### Computed formation energy, volume per atom and maximum atomic spin moment across crystals that contain rubidium

We calculated the formation energy, volume per atom and maximum atomic spin moment for 12 crystals that contain rubidium using PBE+U in VASP, and the results are gathered in the table. Unlike the other columns, the mean atomic mass comes from the formula alone and needs no calculation.

| crystal | structure | formation energy (eV/atom) | volume per atom (Å³) | mean atomic mass (u) | max. spin moment of an atom (μB) |
|---|---|---|---|---|---|
| Rb4Mg3NiF12 | Cmmm | -3.31 | 14.03 | 35.1 | 1.85 |
| RbK3Mn2F12 | P-4m2 | -2.91 | 16.82 | 30.0 | 2.97 |
| RbScCo2F10 | Pmma | -2.88 | 13.52 | 31.3 | 3.21 |
| RbKMn2F10 | Pmc2_1 | -2.77 | 16.01 | 30.3 | 2.96 |
| Rb2FeNiF6 | R3m | -2.71 | 15.74 | 39.9 | 3.77 |
| Rb4NiCuF8 | I4/mcm | -2.63 | 17.50 | 44.0 | 1.85 |
| Rb3NaNi2F8 | P-3m1 | -2.63 | 18.26 | 39.2 | 1.83 |
| CsRb2Ni3F9 | R-3m | -2.63 | 15.98 | 43.4 | 1.83 |
| Cs2RbNi2F9 | P6_3/mmc | -2.48 | 18.26 | 45.7 | 2.29 |
| RbMn3F12 | I4/m | -2.26 | 12.54 | 29.9 | 4.63 |
| RbVCoO4 | Pna2_1 | -2.14 | 18.08 | 37.0 | 2.65 |
| RbVMn4O7 | Cmc2_1 | -2.02 | 13.33 | 36.0 | 4.51 |

RbKMn2F10 and CsRb2Ni3F9 are almost equal in volume per atom, at 16.01 Å³ and 15.98 Å³. In maximum atomic spin moment they are clearly apart, at 2.96 μB and 1.83 μB. Looking down the table, you will see that a smaller maximum atomic spin moment mostly comes with a larger volume per atom, although not in every case. RbK3Mn2F12 runs against this trend. Its volume per atom is larger than that of Rb4Mg3NiF12 (16.82 Å³ against 14.03 Å³), yet its maximum atomic spin moment is larger (2.97 μB against 1.85 μB).